Calculated work function and density of states near the Fermi level of films with (010) faces

Using VASP, the work function and density of states near the Fermi level were calculated at the r2SCAN+rVV10 level for 11 films with (010) faces, and the values are summarised in the following table. The geometries were taken from earlier relaxations performed with PBE.

```
crystal	crystal structure	film	work function (eV)	DOS within 0.2 eV of the Fermi level (states/eV per atom)
Ti2Al3Ir(010)	–	12 Å, Ir at the surface	4.3	0.697
VW3Si8(010)	Immm	11.8 Å	4.6	0.503
WMo(010)	Cmmm	11.2 Å	4.7	0.659
NiPtGe2(010)	Pmc2_1	12.1 Å	4.8	0.536
ZrTi5N6(010)	C2/m	4.6 Å	3.4	0.456
TiMo2(010)	Fmmm	9.1 Å	4.7	0.992
PtSi(010)	Pnma	3.6 Å	5.2	0.573
Hf4CN(010)	Cmmm	3.8 Å	3.8	0.928
CuSe2(010)	Pnnm	15.6 Å	5.3	0.547
Fe3Co2Ni(010)	Cmmm	11.7 Å	4.9	0.765
TiTa4WC6(010)	C2/m	14.1 Å	4.1	0.354
```

Of the crystals considered, CuSe2(010) has the largest work function, at 5.3 eV, whereas ZrTi5N6(010), at 3.4 eV, has the smallest. Within this set, the work function does not vary with the density of states near the Fermi level in any systematic way. Separating the table into the 4 crystals that contain titanium and the others gives mean work functions of 4.1 eV and 4.8 eV respectively.